### Computed values of mean nearest-neighbour distance, band gap and density for crystals that contain fluorine

The following table holds calculated mean nearest-neighbour distance, band gap and density for 10 crystals that contain fluorine. The calculations used PBEsol and were run in ABINIT 10.8.3. The mean atomic mass is not a result of the calculations but follows directly from the formula.

| crystal | structure | mean nearest-neighbour distance (Å) | band gap (eV) | density (g/cm³) | mean atomic mass (u) |
|---|---|---|---|---|---|
| Na2PbClF6 | Fm-3m | 2.39 | 0.0 | 3.25 | 40 |
| AgF | rock salt | 2.44 | 0.0 | 7.21 | 63 |
| RbF | rock salt | 2.82 | 5.6 | 3.88 | 52 |
| Cs2PbClF6 | Fm-3m | 2.42 | 0.0 | 4.62 | 62 |
| Rb2PbClF6 | Fm-3m | 2.41 | 0.0 | 4.05 | 53 |
| KNa2ScF6 | Fm-3m | 2.27 | 5.2 | 2.31 | 24 |
| Rb2SnF6 | Fm-3m | 2.23 | 5.6 | 3.93 | 45 |
| CsRbClF | P4/mmm | 3.11 | 4.5 | 3.38 | 68 |
| Rb2CrF6 | Fm-3m | 2.10 | 0.0 | 3.62 | 37 |
| K2PbClF6 | Fm-3m | 2.40 | 0.0 | 3.41 | 43 |

No crystal here exceeds CsRbClF in mean nearest-neighbour distance, and none falls below Rb2CrF6. As a tendency, the mean nearest-neighbour distance is larger in those crystals whose mean atomic mass is higher. Cs2PbClF6 and RbF depart from this pattern. The mean atomic mass is higher for Cs2PbClF6 (62 u) than for RbF (52 u), yet the mean nearest-neighbour distance of Cs2PbClF6, at 2.42 Å, is smaller than the 2.82 Å found for RbF. Along Na2PbClF6 2.39 Å, K2PbClF6 2.40 Å, Rb2PbClF6 2.41 Å, Cs2PbClF6 2.42 Å, where a single element moves down its group, the mean nearest-neighbour distance grows at every step.